Calculated lattice parameter a, formation energy and density of crystals of space group I-4 that contain phosphorus

The table below lists the lattice parameter a, formation energy and density of 9 crystals of space group I-4 that contain phosphorus, which I calculated with SevenNet-l3i5 in SevenNet 0.13.0. Unlike the other values, the mean atomic mass follows from the chemical formula and not from the calculations.

```
crystal      a (Å)  formation energy (eV/atom)  mean atomic mass (u)  density (g/cm³)
ScPO4       5.7248                      -2.835                 23.32              1.8
AlPO4       5.1176                      -2.666                 20.33              2.1
GaPO4       5.0116                      -2.131                 27.45              2.9
Al2Ga5InP8  5.5605                      -0.452                 47.82              3.7
MgZnSiGeP4  5.5918                      -0.320                 39.29              3.1
Ga4SbAsP2   5.7371                      -0.315                 67.19              4.7
Zn2SiGeP4   5.4605                      -0.279                 44.42              3.7
Cd2SiSnP4   5.8482                      -0.182                 61.94              4.3
MgCdPb2P4   6.0816                      -0.002                 84.38              5.0
```

If I compare two crystals from the table, the one with the larger lattice parameter a more often than not has the higher mean atomic mass. I would point to ScPO4 and Zn2SiGeP4 as a case that goes against this. Although ScPO4 has the larger lattice parameter a (5.7248 Å, compared with 5.4605 Å), its mean atomic mass (23.32 u) is lower than that of Zn2SiGeP4 (44.42 u). I find the largest lattice parameter a for MgCdPb2P4, at 6.0816 Å, and the smallest for GaPO4, at 5.0116 Å. With 5.7248 Å and 5.7371 Å, ScPO4 and Ga4SbAsP2 are almost equal in lattice parameter a. Their mean atomic mass, however, is 23.32 u and 67.19 u. Splitting the table into the 3 crystals that contain oxygen and the rest, I find mean values of lattice parameter a of 5.2847 Å and 5.7133 Å. I should add that calculations of this kind cannot show whether every crystal here can be made. Some exist only on paper.